# Table of mean nearest-neighbour distance, minimum direct gap and isotopically pure lattice thermal conductivity at 300 K for crystals that contain beryllium

I used the unnamed code with PBEsol to calculate the mean nearest-neighbour distance, minimum direct gap and isotopically pure lattice thermal conductivity at 300 K for 11 crystals that contain beryllium. The table gives the values I obtained.

<table>
<tr><th>crystal</th><th>mean nearest-neighbour distance (Å)</th><th>minimum direct gap (eV)</th><th>lattice thermal conductivity at 300 K, single isotopes (W/(m K))</th></tr>
<tr><td>BeHg2S3 (Imm2)</td><td>2.2461</td><td>0.5</td><td>2.03</td></tr>
<tr><td>BeCd5Te4Se2 (P3m1)</td><td>2.6406</td><td>0.3</td><td>3.16</td></tr>
<tr><td>BeCdTeSe (Pmm2)</td><td>2.4226</td><td>1.0</td><td>9.37</td></tr>
<tr><td>ZnBeTe2 (Pmc2_1)</td><td>2.4780</td><td>1.9</td><td>18.93</td></tr>
<tr><td>ZnBeSe2 (Pmn2_1)</td><td>2.2679</td><td>2.3</td><td>19.45</td></tr>
<tr><td>ZnBeSe2 (Pmc2_1)</td><td>2.2772</td><td>2.3</td><td>20.12</td></tr>
<tr><td>ZnBeS2 (I-42d)</td><td>2.1575</td><td>3.0</td><td>22.41</td></tr>
<tr><td>ZnBeS2 (Pmc2_1)</td><td>2.1537</td><td>3.2</td><td>25.81</td></tr>
<tr><td>Zn3Be2SeS4 (I-4m2)</td><td>2.2322</td><td>2.7</td><td>26.49</td></tr>
<tr><td>BeGeAs2 (I-42d)</td><td>2.2891</td><td>1.0</td><td>42.49</td></tr>
<tr><td>BeO (wurtzite)</td><td>1.6441</td><td>7.5</td><td>364.92</td></tr>
</table>

The isotopically pure lattice thermal conductivity at 300 K ranges from 2.03 W/(m K) for BeHg2S3 to 364.92 W/(m K) for BeO. Crystals with a higher isotopically pure lattice thermal conductivity at 300 K mostly have a larger minimum direct gap as well, though this is a tendency and not a strict rule. An example that breaks the pattern is BeGeAs2 compared with ZnBeSe2 (Pmn2_1). Its isotopically pure lattice thermal conductivity at 300 K (42.49 W/(m K)) is higher than that of ZnBeSe2 (Pmn2_1) (19.45 W/(m K)), and still its minimum direct gap (1.0 eV) is smaller than the 2.3 eV of ZnBeSe2 (Pmn2_1). The isotopically pure lattice thermal conductivity at 300 K decreases steadily through the series ZnBeS2 (Pmc2_1) 25.81 W/(m K), ZnBeSe2 (Pmc2_1) 20.12 W/(m K), ZnBeTe2 18.93 W/(m K), in which one element is swapped for the next heavier one in the same group.